Density and volume per atom of crystals that contain tantalum

Here we look at 17 crystals that contain tantalum. For each of them the table gives the density and volume per atom, calculated with PET-OMat-S in UPET.

| crystal | structure | density (g/cm³) | volume per atom (Å³) |
|---|---|---|---|
| TaNbSe5 | Cmcm | 3.91 | 40.6 |
| YScTaNbO8 | P2 | 5.90 | 12.6 |
| Sr2TaGaO6 | I4/m | 6.84 | 12.7 |
| ScTaSn2O6 | P4/mmm | 6.84 | 13.6 |
| TaNb4CN4 | Amm2 | 9.20 | 11.2 |
| TiTaC2 | Imma | 9.77 | 10.7 |
| TaNb2N3 | R32 | 10.23 | 11.1 |
| TaNb2N3 | P-6m2 | 10.24 | 11.1 |
| TaMnN2 | P-6m2 | 10.82 | 10.1 |
| HfTaNb2N4 | P3m1 | 11.31 | 11.0 |
| Ta2NbCN2 | Imm2 | 11.57 | 11.8 |
| Ta2NbCN2 | Ima2 | 11.63 | 11.8 |
| TaGe | I4_1md | 11.66 | 18.1 |
| HfTa2Nb2N5 | I4/mmm | 11.86 | 11.1 |
| TaCo4W | P-6m2 | 13.47 | 12.3 |
| Ti2TaNbW4 | P2/m | 13.77 | 16.7 |
| Ta4W2CN5 | Pm | 14.24 | 11.4 |

If we compare the volume per atom with the density, no clear pattern appears in this set of crystals. A useful relation here is that the density is the mean atomic mass divided by the volume per atom, where mass in u divided by volume in Å³, times 1.6605, gives g/cm³. TaNb4CN4 and Ta4W2CN5 have nearly the same volume per atom (11.2 Å³ and 11.4 Å³), but clearly different densities: 9.20 g/cm³ and 14.24 g/cm³. The volume per atom ranges from 10.1 Å³ for TaMnN2 to 40.6 Å³ for TaNbSe5.